Calculations with LDA in VASP 6.6.1 supplied the formation energy and density of states near the Fermi level shown for the 13 crystals of four elements in this table.

\begin{tabular}{lrr}
\hline
crystal & formation energy (eV/atom) & DOS within 0.2 eV of the Fermi level (states/eV per atom) \\
\hline
Hf3Ge2Sn2C3 (R3m) & 0.1760 & 0.30 \\
CuAgAuSn (F-43m) & 0.0372 & 0.22 \\
Mn3AuIrMo3 (Pm) & 0.0326 & 1.06 \\
Mn2Al2SiPb (P4mm) & 0.0225 & 0.80 \\
GaGe2SbTe5 (P3m1) & -0.1171 & 0.29 \\
SrMgScCd (P4mm) & -0.1614 & 0.97 \\
InNiAuSn (P3m1) & -0.2590 & 0.49 \\
MnFe2NiB4 (Pm) & -0.4717 & 0.58 \\
ZrTiSi3Ge (C2) & -0.5982 & 0.35 \\
ZrRuSiN (R3m) & -0.6210 & 0.79 \\
Ta4WCN4 (P3m1) & -1.1527 & 0.21 \\
HfTiVN3 (P3m1) & -1.8979 & 0.47 \\
CsKMoF6 (F-43m) & -2.8382 & 0.81 \\
\hline
\end{tabular}

Across these crystals, knowing the formation energy says little about the density of states near the Fermi level. A mean formation energy of -1.2239 eV/atom is found for the 3 crystals that contain nitrogen, compared with -0.4177 eV/atom for all other entries. The formation energy ranges from -2.8382 eV/atom for CsKMoF6 to 0.1760 eV/atom for Hf3Ge2Sn2C3.

Not all of the crystals listed here are necessarily accessible in practice, since calculations of this kind do not settle that question, and some exist only on paper.